Calculated electron affinity and minimum direct gap of films with (11-20) faces

Below are calculated values of the electron affinity and minimum direct gap for 19 films with (11-20) faces. The method is PBE, and the program is VASP 6.6.1.

```
crystal             crystal structure                    film  electron affinity (eV)  minimum direct gap (eV)
B2PN(11-20)                      P3m1                   4.3 Å                   5.219                     0.76
Si6GeC(11-20)                    P3m1                   7.4 Å                   4.427                     0.62
Mg2Sn2As3P(11-20)                   –   9 Å, P at the surface                   4.533                     0.62
SrAuBi(11-20)                P6_3/mmc                   9.8 Å                   3.502                     0.32
Ga3InSb4(11-20)                   R3m                   8.9 Å                   3.982                     0.79
AlInCu2Se4(11-20)               P-3m1                   9.9 Å                   4.915                     0.66
CdSnTe3(11-20)                    R3m                   8.8 Å                   4.035                     0.92
Ag2BrCl(11-20)                   R-3m                   8.1 Å                   4.628                     1.15
Al5B5Sb2As8(11-20)                  –  9 Å, Sb at the surface                   4.320                     0.78
YScInN3(11-20)                   P3m1                   5.0 Å                   3.148                     0.43
Al5P3N2(11-20)                    R3m                   7.2 Å                   3.852                     1.64
GeSn(11-20)                      R-3m         6.6 Å, H-capped                   3.971                     0.77
Al4SbAs2P(11-20)                  R3m                  10.2 Å                   4.484                     0.87
Li4IN(11-20)                     R-3m                   5.8 Å                   1.952                     1.75
Al4GaAs5(11-20)                   R3m                   8.1 Å                   4.145                     1.47
SiGe3(11-20)                     P3m1         4.0 Å, H-capped                   2.872                     2.94
Cs2O(11-20)                      R-3m                  10.7 Å                   1.564                     0.58
Al4SbAsP2(11-20)                  R3m                   8.1 Å                   4.237                     1.19
AlInAs2(11-20)                    R3m                   6.3 Å                   4.671                     0.62
```

The minimum direct gap of SiGe3(11-20) is 2.94 eV, the largest in the table. The minimum direct gap of SrAuBi(11-20) is 0.32 eV, the smallest. No clear link between the minimum direct gap and the electron affinity can be seen here.